Elemental crystals: Fermi velocity and elastic constant C12

For 16 elemental crystals, the Fermi velocity and elastic constant C12 were calculated with PBE+rVV10L. The calculations were run in VASP, and the results are collected in the table.

```
crystal  structure  mean Fermi velocity (×10⁵ m/s)  C12 (GPa)
Bi           Pm-3m                           16.62         10
Ge           Pm-3m                           14.17         30
As           Pm-3m                           15.84         31
Sn             fcc                           14.77         50
Ge             fcc                           15.52         67
Ag             fcc                           14.02         91
Ag             bcc                           13.64        102
Cu             fcc                           10.90        129
Au             fcc                           13.29        144
Fe             fcc                            3.80        151
Pd             fcc                            2.84        163
Ta             bcc                            5.94        165
Ni             fcc                            2.79        166
Rh             fcc                            5.99        190
Pt             fcc                            4.18        231
Ru             fcc                            6.74        233
```

- For Ru, an elastic constant C12 of 233 GPa is calculated, which is the highest in the table. The lowest elastic constant C12 is that of Bi, 10 GPa.
- A tendency can be seen for the elastic constant C12 to be lower in crystals whose Fermi velocity is higher.
- This does not hold for every pair. Ru has a higher Fermi velocity than Pd (6.74 ×10⁵ m/s against 2.84 ×10⁵ m/s), but a higher elastic constant C12 (233 GPa against 163 GPa).